This table covers 7 films with (10-10) faces and gives electron affinity, minimum direct gap and ionisation energy for each. The values come from r2SCAN+D4 calculations run in VASP. The geometries come from an earlier relaxation with r2SCAN.

| crystal | crystal structure | film | electron affinity (eV) | minimum direct gap (eV) | ionisation energy (eV) |
|---|---|---|---|---|---|
| CsCdBr3(10-10) | P6_3/mmc | 19.8 Å | 2.42 | 3.66 | 6.1 |
| Al5GaN6(10-10) | P31m | 14.1 Å | 2.52 | 3.49 | 6.0 |
| CdSe(10-10) | wurtzite | 14.9 Å | 4.52 | 1.44 | 6.0 |
| HgS(10-10) | wurtzite | 14.4 Å | 5.20 | 0.54 | 5.7 |
| CdTe(10-10) | wurtzite | 11.9 Å | 3.88 | 1.66 | 5.5 |
| SiC(10-10) | wurtzite | 8.0 Å, H-capped | 1.78 | 3.66 | 5.2 |
| BP(10-10) | wurtzite | 13.8 Å | 4.42 | 1.68 | 5.1 |

Minimum direct gap and electron affinity run in opposite directions, as a rule. A larger minimum direct gap mostly comes with a smaller electron affinity. One exception is BP(10-10). Its minimum direct gap is larger than that of CdTe(10-10), 1.68 eV against 1.66 eV. Yet its electron affinity is larger, 4.42 eV against 3.88 eV.